## Computed mean nearest-neighbour distance and band gap across crystals of space group R-3 that contain bismuth

Below are the mean nearest-neighbour distance and band gap of 8 crystals of space group R-3 that contain bismuth. All values come from PBEsol calculations run in VASP.

\begin{tabular}{lrr}
\hline
crystal & mean nearest-neighbour distance (Å) & band gap (eV) \\
\hline
La2FeBiO6 & 2.124 & 0.000 \\
Ca2ScBiO6 & 2.136 & 2.287 \\
Sr2ScBiO6 & 2.169 & 2.146 \\
Pd4PtRuBi6 & 2.757 & 0.000 \\
Na2BiPO6 & 1.873 & 0.637 \\
MnFeBi2O6 & 2.023 & 0.000 \\
Ba2ScBiO6 & 2.231 & 1.884 \\
PtSnBi2O6 & 2.191 & 0.000 \\
\hline
\end{tabular}

Along Ca2ScBiO6 2.287 eV, Sr2ScBiO6 2.146 eV, Ba2ScBiO6 1.884 eV, one element is replaced by the next one down its group, and the band gap goes down at each step. Across these crystals, mean nearest-neighbour distance does not follow band gap in any obvious way. Taking the 3 crystals that contain scandium separately, their mean band gap is 2.106 eV, and that of the others 0.127 eV. Calculations of this kind do not show whether all of these crystals can be made, and some exist only on paper.